In this example we look at 8 films with (100) faces. For each of them the table gives the mean nearest-neighbour distance and surface energy, all calculated with PET-MAD-S 1.6 using UPET.

\begin{tabular}{lrrrr}
\hline
crystal & crystal structure & film & mean nearest-neighbour distance (Å) & surface energy (J/m²) \\
\hline
HfTiN(100) & Pmn2\_1 & 6.3 Å & 2.0385 & 2.612 \\
ZrTiN2(100) & C2/m & 20.0 Å & 2.1505 & 1.325 \\
ZnCl2(100) & Pna2\_1 & 12.8 Å & 2.2186 & 0.337 \\
Zn5SeS4(100) & Imm2 & 5.7 Å & 2.2866 & 0.550 \\
NbAs2(100) & C2/m & 4.1 Å & 2.5418 & 1.102 \\
ReW4(100) & C2/m & 19.4 Å & 2.6490 & 3.826 \\
Li9Al4(100) & P-1 & 13.0 Å & 2.6899 & 0.986 \\
CuAg2Sn(100) & Pmn2\_1 & 6.9 Å & 2.7571 & 0.792 \\
\hline
\end{tabular}

For these crystals, the surface energy varies without any clear link to the mean nearest-neighbour distance. Reading down the column, we find that the mean nearest-neighbour distance is largest for CuAg2Sn(100), at 2.7571 Å, and smallest for HfTiN(100), at 2.0385 Å.